Point defects in crystals that contain mercury: distance to the site's neighbours, change in volume per atom and maximum gap near the Fermi level

The table lists distance to the site's neighbours, change in volume per atom and maximum gap near the Fermi level for 17 point defects in crystals that contain mercury. We compute every value with r2SCAN, running the unnamed code.

| crystal | crystal structure | defect | mean distance to neighbours (Å) | change in volume (%) | max. gap near the Fermi level (eV) |
|---|---|---|---|---|---|
| GaCuHg2Se4 | I-42m | Sb-doped, cell of 32 atoms | 2.81 | 1.9 | 0.267 |
| HgS | zinc blende | Pb-doped, cell of 32 atoms | 2.81 | 1.9 | 0.448 |
| Cu2HgGeS4 | Pmn2_1 | Si-doped, cell of 32 atoms | 2.15 | -0.9 | 0.461 |
| ZnHg2Se3 | C2 | 25% Al | 2.44 | 0.0 | 0.472 |
| HgTe | P3_221 | I-doped, +2.25% biaxial strain in the (0001) plane, cell of 24 atoms | 2.99 | 1.0 | 0.543 |
| In2HgS4 | I4_1/amd | Si-doped, cell of 28 atoms | 2.40 | -1.9 | 0.604 |
| Ag2HgSnSe2S2 | C2 | 25% Au | 2.78 | -0.7 | 0.666 |
| ZnHgS2 | P6_3mc | Br-doped, cell of 32 atoms | 2.83 | 3.3 | 0.694 |
| MgCdHg3S5 | Imm2 | 6.67% Ag | 2.53 | -0.5 | 0.729 |
| HgP4 | P2_1/c | S-doped, cell of 30 atoms | 2.20 | 0.2 | 0.743 |
| CaHgGeSe3 | P-6 | Ga-doped, cell of 36 atoms | 2.31 | -1.9 | 0.754 |
| AlAgHg2S4 | I-42m | Cd-doped, cell of 40 atoms | 2.58 | 1.3 | 0.796 |
| CdHgS2 | Pna2_1 | Zn-doped, cell of 32 atoms | 2.36 | -1.8 | 0.851 |
| Mg2ZnCd2HgTe6 | C2 | 16.7% In | 2.89 | 1.0 | 1.185 |
| MgHgS2 | Cm | Cd-doped, cell of 32 atoms | 2.54 | 0.8 | 1.387 |
| Ga2HgSe4 | I-4 | S-doped, cell of 35 atoms | 2.40 | -0.6 | 1.416 |
| Zn3HgS4 | P-4m2 | Cu-doped, +1.2% biaxial strain in the (001) plane, cell of 32 atoms | 2.30 | -2.0 | 1.509 |

When the change in volume per atom goes up, the distance to the site's neighbours mostly goes up with it. Compare S-doped HgP4 with Si-doped In2HgS4. With 0.2 % against -1.9 %, S-doped HgP4 has the larger change in volume per atom, yet its distance to the site's neighbours of 2.20 Å comes out smaller than the 2.40 Å we find for Si-doped In2HgS4. Now look at Sb-doped GaCuHg2Se4 and I-doped HgTe, which give another exception. The change in volume per atom of Sb-doped GaCuHg2Se4 is larger (1.9 % versus 1.0 %), but its distance to the site's neighbours comes out smaller than that of I-doped HgTe (2.81 Å versus 2.99 Å). I-doped HgTe has the largest distance to the site's neighbours in the table, 2.99 Å, and Si-doped Cu2HgGeS4 has the smallest, 2.15 Å.